**Computed values of mean nearest-neighbour distance, density and Fermi velocity: crystals of space group R-3m**

Listed below are 6 crystals of space group R-3m with their mean nearest-neighbour distance, density and Fermi velocity, as obtained from revPBE calculations in GPAW 26.7.0. The mean atomic mass is not a calculated result. It follows from the chemical formula.

```
crystal  mean atomic mass (u)  mean nearest-neighbour distance (Å)  density (g/cm³)  mean Fermi velocity (×10⁵ m/s)
Al2AsP                  39.96                               2.5817              3.7                            7.00
AlNi                    42.84                               2.5251              5.5                            6.11
TaCu                   122.25                               2.8147             12.7                            5.26
PtIr                   193.65                               2.7680             21.2                            4.60
Cd2TeSe                107.85                               2.9571              6.7                            4.25
CuIr                   127.88                               2.6655             15.5                            3.47
```

Across the table, the Fermi velocity ranges from 3.47 ×10⁵ m/s for CuIr to 7.00 ×10⁵ m/s for Al2AsP. Where the mean atomic mass is higher, the Fermi velocity is mostly lower. An exception is TaCu: its mean atomic mass is higher than that of Cd2TeSe (122.25 u against 107.85 u), but its Fermi velocity is higher (5.26 ×10⁵ m/s against 4.25 ×10⁵ m/s). With revPBE, calculated volumes are usually slightly too large, and the densities correspondingly slightly too small.